# Crystals of three elements: volume per atom, density, density of states near the Fermi level and formation energy

Here are 7 crystals of three elements. For each one the table gives the volume per atom, density, density of states near the Fermi level and formation energy. These are calculated values, from LDA runs in GPAW.

```
crystal   structure  volume per atom (Å³)  density (g/cm³)  DOS within 0.2 eV of the Fermi level (states/eV per atom)  formation energy (eV/atom)
Cd2SeS       P4/mmm                20.235              6.9                                                      0.143                       −0.52
Si2GeC         P3m1                14.853              3.9                                                      0.191                        0.34
YCuAs2       P4/nmm                17.610              7.1                                                      0.250                       −0.90
Ni2SiGe      Pmc2_1                12.149              7.5                                                      0.269                       −0.48
ZrTi3Si4       Pmm2                14.873              4.8                                                      0.463                       −0.60
WSiC2         P-4m2                11.449              8.6                                                      0.656                        0.45
Ti2MnCr     Heusler                12.625              6.7                                                      1.595                       −0.09
```

The largest volume per atom belongs to Cd2SeS, with 20.235 Å³. The smallest volume per atom belongs to WSiC2, with 11.449 Å³. Compare the formation energy with the volume per atom. In most cases the crystal whose formation energy is higher has the smaller volume per atom. Si2GeC and Ni2SiGe break the pattern. With 0.34 eV/atom against −0.48 eV/atom, Si2GeC has the higher formation energy. Its volume per atom of 14.853 Å³ is larger than the 12.149 Å³ of Ni2SiGe. Take the averages. The 4 crystals that contain silicon come to 13.331 Å³ in volume per atom, and the rest to 16.823 Å³.